This table gives Debye temperature, formation energy, elastic constant C11 and shear modulus for 10 crystals of three elements. They were computed in SevenNet 0.13.0 at the SevenNet-l3i5 level.

| crystal | structure | elastic Debye temperature (K) | formation energy (eV/atom) | C11 (GPa) | shear modulus (GPa) |
|---|---|---|---|---|---|
| InCuSn | P3m1 | 101.4 | 0.1127 | 54.7 | 5.21 |
| Zn2Cd3Te5 | R3m | 167.3 | -0.4621 | 59.6 | 14.29 |
| Ho2ZnPd | P4/mmm | 170.5 | -0.6542 | 111.1 | 19.09 |
| Cd2SeS | P3m1 | 190.8 | -0.6278 | 70.0 | 14.85 |
| ZrPtGe | half-Heusler | 232.6 | -1.0091 | 176.3 | 35.00 |
| AlCoCu | half-Heusler | 241.9 | 0.0946 | 146.4 | 17.42 |
| TaW2N3 | P-3m1 | 331.0 | -0.2626 | 361.2 | 73.49 |
| Ce2SnO6 | P-3m1 | 412.2 | -2.7307 | 255.2 | 58.95 |
| FeCo2Ni | P-6m2 | 523.5 | 0.0454 | 540.5 | 106.15 |
| Si7GeC8 | P3m1 | 891.3 | -0.1752 | 393.6 | 125.03 |

Crystals with a higher shear modulus mostly have a higher elastic constant C11 as well. The tendency does not hold for Ho2ZnPd and AlCoCu. Although the shear modulus of Ho2ZnPd, 19.09 GPa, is higher than that of AlCoCu, 17.42 GPa, its elastic constant C11 of 111.1 GPa is lower than the 146.4 GPa of AlCoCu. The highest shear modulus in the table belongs to Si7GeC8, at 125.03 GPa, and the lowest to InCuSn, at 5.21 GPa.